Calculated values of the elastic constant C12, Debye temperature, minimum optical phonon frequency and elastic constant C33 for 12 crystals of space group P-6m2 that contain germanium are summarized below. The calculations used MACE-MPA-0 as implemented in MACE.

```
crystal      C12 (GPa)  elastic Debye temperature (K)  min. optical phonon at Γ (cm⁻¹)  C33 (GPa)
In2CdGeO6        152.1                          295.1                           -155.8       62.1
Ge3Pb             36.8                          182.1                             24.5       79.6
LaGaGe            44.4                          293.3                            -76.9      118.7
GdGaGe            56.8                          288.6                            -71.4      130.5
LuGaGe            67.3                          234.1                            -72.4      133.1
Mn2CoCuGe2       116.5                          368.0                             33.1      171.8
Mn2Co2SiGe       137.7                          443.1                            -65.7      200.4
Ni2GeP           125.3                          353.8                            121.8      214.5
TiCo4Ge          170.6                          358.1                           -129.4      355.6
Co4PtGe          210.6                          307.1                            -40.3      367.4
HfCo6Si2Ge4      110.9                          462.9                            -45.6      442.3
ZrCo6Si3Ge3      117.9                          519.2                             21.4      477.9
```

The highest Debye temperature in the table belongs to ZrCo6Si3Ge3 (519.2 K), and the lowest to Ge3Pb (182.1 K). Crystals with a higher Debye temperature tend to have a higher elastic constant C33 as well, although the trend is not strict. An example that departs from the trend is In2CdGeO6. Its Debye temperature of 295.1 K lies above the 234.1 K of LuGaGe, yet its elastic constant C33 is lower: 62.1 GPa against 133.1 GPa. A further exception is found for Mn2CoCuGe2 and Co4PtGe: Mn2CoCuGe2 has the higher Debye temperature (368.0 K against 307.1 K), yet its elastic constant C33 of 171.8 GPa is lower than the value of 367.4 GPa for Co4PtGe. Averaged over the 3 crystals that contain silicon, the Debye temperature is 475.1 K. For the remaining crystals, the average is 297.8 K. In the phonon table, a negative frequency denotes an imaginary mode, which indicates that the structure is not stable in this form. These results do not indicate whether the crystals can all be made. Some of them have so far existed only on paper.